Listed below are the effective electron mass and band gap of 8 crystals that contain fluorine, as calculated with AM05 in VASP 6.6.1. Before these calculations, the crystal structures had been relaxed with r2SCAN. The column for mean atomic mass comes straight from the formula of each crystal, not from the calculations.

```
crystal      structure  electron mass (mₑ)  band gap (eV)  mean atomic mass (u)
Rb2KAlF6         Fm-3m               0.500           6.82                  35.1
Rb2KScF6         Fm-3m               0.530           6.69                  36.9
Sr2Li2SeSF2       P4mm               0.507           3.28                  42.3
Rb2KInF6         Fm-3m               0.567           5.53                  43.9
Cs2SiF6          Fm-3m               0.508           7.38                  45.3
Cs2SiCl3F3        Fmm2               0.578           4.77                  50.8
Sr2Cu2SeSF2       P4mm               0.282           1.39                  56.4
Sr2Au2SeSF2       P4mm               0.197           0.33                  89.8
```

Across the table, a smaller band gap is mostly found in crystals whose mean atomic mass is higher. One exception is Cs2SiF6: its mean atomic mass is higher than that of Rb2KScF6 (45.3 u against 36.9 u), yet its band gap is larger, at 7.38 eV against 6.69 eV. At the top end of the band gap range stands Cs2SiF6 with 7.38 eV. The bottom end is Sr2Au2SeSF2 with 0.33 eV. Averaged over the 3 crystals that contain sulfur, the band gap is 1.67 eV, against 6.24 eV for the rest.

As with any set of calculations of this kind, it remains open whether every crystal can be made. Some are known only on paper.